A look at electron affinity and band gap in films with (010) faces

None of the values below were measured. The electron affinity and band gap of these 14 films with (010) faces were calculated with LDA in GPAW. Structural relaxation was done beforehand, with r2SCAN.

| crystal | crystal structure | film | electron affinity (eV) | band gap (eV) |
|---|---|---|---|---|
| ZrGeO4(010) | P2_1/c | 7.0 Å | 5.13 | 2.558 |
| Al2SiGeO7(010) | Cm | 11.8 Å | 4.48 | 2.777 |
| PbO2(010) | Pbcn | 11.9 Å | 7.15 | 0.161 |
| Si3Ge(010) | Pmc2_1 | 20.1 Å, H-capped | 3.95 | 0.465 |
| Al2GaAs2P(010) | Imm2 | 17.8 Å | 4.47 | 0.958 |
| OsP2(010) | Pnnm | 11.8 Å | 5.05 | 0.529 |
| Al2InSb3(010) | Imm2 | 13.3 Å | 4.10 | 0.646 |
| AlGa4As5(010) | Cm | 4.0 Å | 3.73 | 1.688 |
| SiGe(010) | Cm | 7.9 Å, H-capped | 3.40 | 1.159 |
| PbF2(010) | Pnma | 5.8 Å | 1.87 | 4.229 |
| Si6GeC(010) | Cm | 3.7 Å | 4.44 | 0.681 |
| Ge2Sb2Te5(010) | Cm | 12.0 Å | 4.32 | 0.498 |
| GaIn2SbAs2(010) | Imm2 | 12.9 Å | 4.21 | 0.471 |
| Al2Ga2AsP3(010) | Cm | 9.8 Å | 4.69 | 0.909 |

Knowing the band gap of a crystal here says little about its electron affinity.